Crystals of space group P-3m1: density, formation energy and mean nearest-neighbour distance

For 16 crystals of space group P-3m1, the density, formation energy and mean nearest-neighbour distance were calculated with PET-OMat-S using UPET, and the results are collected in the following table.

| crystal | density (g/cm³) | formation energy (eV/atom) | mean nearest-neighbour distance (Å) |
|---|---|---|---|
| Fe2N | 7.302 | 0.029 | 1.9406 |
| Ti2CrCN2 | 5.468 | -1.061 | 2.1081 |
| Cs2PtC2 | 5.368 | -0.147 | 2.2530 |
| Cr2Mo4CN | 8.345 | 0.136 | 2.2649 |
| Ti3Ta3Al2C4 | 8.295 | -0.744 | 2.2667 |
| Zr4BS2N | 5.981 | -1.462 | 2.4307 |
| Hf4Al2CN | 10.124 | -0.916 | 2.4318 |
| Zr4Mo2BN | 7.297 | -0.324 | 2.4809 |
| Al3Pt2 | 9.609 | -0.996 | 2.5286 |
| Ga3Pt2 | 11.678 | -0.589 | 2.5583 |
| Au2Ge2S5 | 6.915 | 0.047 | 2.6086 |
| Al2PdGe2 | 5.528 | -0.136 | 2.6518 |
| MnZnSe2 | 5.818 | -0.398 | 2.7054 |
| BaSrPt2AsP | 8.146 | -1.012 | 2.7587 |
| In3Pt2 | 11.708 | -0.466 | 2.7596 |
| CuAg3Sn4 | 7.776 | 0.024 | 2.7826 |

The values of formation energy span the interval between Zr4BS2N, at -1.462 eV/atom, and Cr2Mo4CN, at 0.136 eV/atom. Sorting the crystals by formation energy reveals no consistent pattern in their density. The formation energy increases steadily along the series Al3Pt2 -0.996 eV/atom, Ga3Pt2 -0.589 eV/atom, In3Pt2 -0.466 eV/atom, in which one element is replaced by the next one down its group.